# Crystals of space group R3m that contain tellurium, calculated density, elastic constant C13 and elastic constant C44

Listed below are 8 crystals of space group R3m that contain tellurium together with their density, elastic constant C13 and elastic constant C44. All values were calculated with PET-MAD-S 1.6+D3(BJ) using UPET 0.3.1.

| crystal | density (g/cm³) | C13 (GPa) | C44 (GPa) |
|---|---|---|---|
| NaGaTeS | 3.62 | 17 | 1.9 |
| LiGaTeS | 4.01 | 17 | 10.5 |
| Zn2Cd3Te3S2 | 5.44 | 34 | 7.3 |
| Zn2TeSe | 5.58 | 33 | 23.6 |
| ZnCd4Te3Se2 | 5.71 | 30 | 12.3 |
| Zn2BeHg2Te5 | 6.64 | 30 | 17.6 |
| BiAsTe2Se | 6.94 | 21 | 19.3 |
| Bi2TeSeS | 7.41 | 23 | 21.9 |

Of all crystals in the table, NaGaTeS has the lowest density (3.62 g/cm³) and Bi2TeSeS the highest (7.41 g/cm³). A tendency can be seen for the density to be higher in crystals whose elastic constant C44 is higher.

Zn2TeSe and Zn2BeHg2Te5 go against this. Although the elastic constant C44 of Zn2TeSe (23.6 GPa) is higher than that of Zn2BeHg2Te5 (17.6 GPa), a lower density is obtained for Zn2TeSe: 5.58 g/cm³ against 6.64 g/cm³. The 4 crystals that contain selenium have a mean density of 6.41 g/cm³, the others one of 4.93 g/cm³.